**Crystals of space group P6_3/mmc compared by elastic constant C13, basal-plane thermal expansion coefficient at 300 K and heat capacity at 300 K**

The table lists the elastic constant C13, basal-plane thermal expansion coefficient at 300 K and heat capacity at 300 K of 17 crystals of space group P6_3/mmc, all calculated with PET-OMAD-S in UPET 0.3.1.

```
crystal,C13 (GPa),basal-plane thermal expansion coefficient at 300 K (×10⁻⁶/K),isobaric heat capacity at 300 K (J/(K·mol of atoms))
YCuO2,89.2,-2.3,20
ScInO3,87.3,5.2,20
KZnSb,6.8,7.0,25
GaInO3,124.6,7.4,20
LiNbS2,34.9,7.4,22
Sn,27.0,7.7,24
HfBeSi,75.0,8.9,19
CoAgO2,99.8,9.3,19
InAgO2,86.7,10.2,21
AlCuO2,93.3,10.6,18
Li3As,1.3,23.4,22
Li3P,1.8,25.9,21
BaLiBi,17.3,27.0,24
KZnP,12.0,29.7,24
Na3As,5.9,41.6,25
K3Bi,3.0,42.2,26
K3As,4.7,45.6,26
```

Heat capacity at 300 K and elastic constant C13 roughly move against each other: where the heat capacity at 300 K is higher, the elastic constant C13 is mostly lower. Compare KZnSb and Li3As. The heat capacity at 300 K of KZnSb is higher (25 J/(K·mol of atoms) against 22 J/(K·mol of atoms)), but its elastic constant C13 is higher (6.8 GPa against 1.3 GPa).